**Crystals of space group P-3m1 that contain oxygen and their calculated band gap and mean nearest-neighbour distance**

The entries in the table are the band gap and mean nearest-neighbour distance of 9 crystals of space group P-3m1 that contain oxygen, computed with r2SCAN+rVV10 in the unnamed plane-wave code. Unlike the other columns, the mean atomic mass needs no calculation. It is fixed by the formula alone.

| crystal | band gap (eV) | mean atomic mass (u) | mean nearest-neighbour distance (Å) |
|---|---|---|---|
| MgH2O2 | 5.25 | 12 | 1.186 |
| Sr3MgNb2O9 | 3.27 | 41 | 2.127 |
| GaInCu2O4 | 0.82 | 47 | 1.897 |
| Sr2MgNb2PbO9 | 3.41 | 49 | 2.130 |
| In2CdSiO4 | 0.00 | 54 | 1.992 |
| SrMgNb2Pb2O9 | 3.29 | 57 | 2.125 |
| Sr3Ta2NbO9 | 0.00 | 57 | 2.164 |
| Lu2Ge2O5 | 0.78 | 64 | 2.257 |
| HfIn2CdO4 | 0.00 | 73 | 2.074 |

There is a general tendency in the table for the band gap to be smaller when the mean atomic mass is higher. The trend does not hold for Sr2MgNb2PbO9 and Sr3MgNb2O9. With 49 u, Sr2MgNb2PbO9 has the higher mean atomic mass (against 41 u for Sr3MgNb2O9), but its band gap is larger: 3.41 eV against 3.27 eV. Taking the 4 crystals that contain magnesium as one group and the rest as another, the mean band gap comes to 3.81 eV and 0.32 eV.